## Crystals that contain gallium: band gap, elastic constant C44, density and Poisson's ratio

For 9 crystals that contain gallium, the band gap, elastic constant C44, density and Poisson's ratio were computed at the rVV10 level in the unnamed plane-wave code and are listed here.

\begin{tabular}{lrrrrr}
\hline
crystal & structure & band gap (eV) & C44 (GPa) & density (g/cm³) & Poisson's ratio \\
\hline
Ga2Te2Se & R-3m & 0.0 & 5.5 & 5.968 & 0.389 \\
Ga2Fe2O5 & P-3m1 & 0.0 & 41.0 & 5.352 & 0.314 \\
GaGeTe3 & P-31m & 0.0 & 6.7 & 5.622 & 0.304 \\
GaInSe2 & P6\_3mc & 0.0 & 7.9 & 5.036 & 0.284 \\
GaBP2 & P-6m2 & 0.2 & 5.0 & 2.780 & 0.293 \\
ZnGa2SiAs4 & I-42m & 0.2 & 51.5 & 4.742 & 0.234 \\
Ga2TeSe & R3m & 0.2 & 10.2 & 5.037 & 0.258 \\
TiGaCl6 & R3 & 0.3 & 5.9 & 2.870 & 0.282 \\
GaInS2 & P6\_3mc & 0.6 & 9.1 & 4.155 & 0.275 \\
\hline
\end{tabular}

At the top of the range for Poisson's ratio was Ga2Te2Se with 0.389. At the bottom was ZnGa2SiAs4 with 0.234. As a tendency, a higher Poisson's ratio went with a smaller band gap in this table. Comparing TiGaCl6 with ZnGa2SiAs4 gave an exception. TiGaCl6 had a higher Poisson's ratio, 0.282 against 0.234, and still a band gap that was larger, 0.3 eV against 0.2 eV. Although their Poisson's ratios were close, 0.284 for GaInSe2 and 0.282 for TiGaCl6, the band gap differed clearly: 0.0 eV against 0.3 eV.